Calculated maximum atomic spin moment, distance to the site's neighbours and maximum gap near the Fermi level for point defects in crystals that contain copper

r2SCAN+D4 calculations with the unnamed code were performed for 6 point defects in crystals that contain copper, and the resulting maximum atomic spin moment, distance to the site's neighbours and maximum gap near the Fermi level are given in the table.

| crystal | crystal structure | defect | max. spin moment of an atom (μB) | mean distance to neighbours (Å) | max. gap near the Fermi level (eV) |
|---|---|---|---|---|---|
| CuBC4N4 | P-43m | Ga-doped, cell of 40 atoms | 0.1 | 1.8630 | 2.5 |
| CuPN2 | I-42d | Ga-doped, cell of 32 atoms | 0.2 | 1.8849 | 2.2 |
| BaCu3O4 | Cmmm | 16.7% Li | 0.6 | 1.9791 | 0.4 |
| LaCuO2 | R-3m | 25% Cd | 0.1 | 2.0994 | 1.5 |
| BaCu2O2 | I4_1/amd | Cd-doped, cell of 30 atoms | 0.1 | 2.2592 | 1.0 |
| CdCuAgSiTe4 | I-4 | Bi-doped, cell of 40 atoms | 0.1 | 2.9452 | 0.6 |

A larger distance to the site's neighbours is generally accompanied by a smaller maximum gap near the Fermi level, although the trend is not strict. One counterexample is found in Cd-doped BaCu2O2, whose distance to the site's neighbours is larger than that of BaCu3O4 with 16.7% Li (2.2592 Å against 1.9791 Å) while its maximum gap near the Fermi level is larger (1.0 eV against 0.4 eV). The upper end of the distance to the site's neighbours range is occupied by Bi-doped CdCuAgSiTe4 (2.9452 Å) and the lower end by Ga-doped CuBC4N4 (1.8630 Å).